The values in this table were calculated, not taken from elsewhere: elastic constant C12, elastic constant C11, Young's modulus and elastic constant C13 for 19 crystals of space group R3, from rigid-ion Morse runs in LAMMPS.

| crystal | C12 (GPa) | C11 (GPa) | Young's modulus (GPa) | C13 (GPa) |
|---|---|---|---|---|
| MgZn3Si2Sn2O12 | 139 | 325 | 178 | 66.45 |
| Mg3ZnSi2Sn2O12 | 139 | 325 | 185 | 70.75 |
| Ti2MnZnO6 | 122 | 311 | 183 | 71.69 |
| CrCuSn2O6 | 102 | 292 | 208 | 73.86 |
| TiCo2SnO6 | 117 | 297 | 173 | 73.88 |
| Mg2ZrSiO6 | 144 | 332 | 192 | 74.27 |
| MnZnSn2O6 | 111 | 275 | 161 | 75.38 |
| Ti2CoNiO6 | 129 | 327 | 201 | 81.07 |
| ZrTiCoNiO6 | 126 | 306 | 179 | 81.68 |
| Mg2TiSnO6 | 121 | 305 | 191 | 82.00 |
| BaTiFe2O6 | 113 | 277 | 174 | 85.12 |
| Mg2ZrGeO6 | 136 | 329 | 199 | 85.33 |
| Ti2AlCuO6 | 142 | 356 | 212 | 87.19 |
| Zr2CoNiO6 | 122 | 285 | 158 | 90.88 |
| CaZn5O6 | 127 | 182 | 93 | 102.89 |
| Mg4SiGeSn2O12 | 136 | 353 | 258 | 131.84 |
| ZrMn2GeO6 | 125 | 331 | 249 | 136.24 |
| ZrZn2GeO6 | 134 | 362 | 275 | 145.02 |
| Cr3FeO6 | 167 | 391 | 296 | 163.93 |

Crystals with a higher Young's modulus mostly had a higher elastic constant C11 as well. CrCuSn2O6 and MgZn3Si2Sn2O12 did not fit this. The Young's modulus of CrCuSn2O6 was higher (208 GPa against 178 GPa), but its elastic constant C11 was lower, 292 GPa against 325 GPa. The lowest Young's modulus belonged to CaZn5O6 (93 GPa) and the highest Young's modulus to Cr3FeO6 (296 GPa). For the 4 crystals that contain germanium, the Young's modulus averaged 245 GPa, compared with 186 GPa for the remaining ones. Whether all of these crystals can be made was not something the calculations could show, and a few exist only on paper.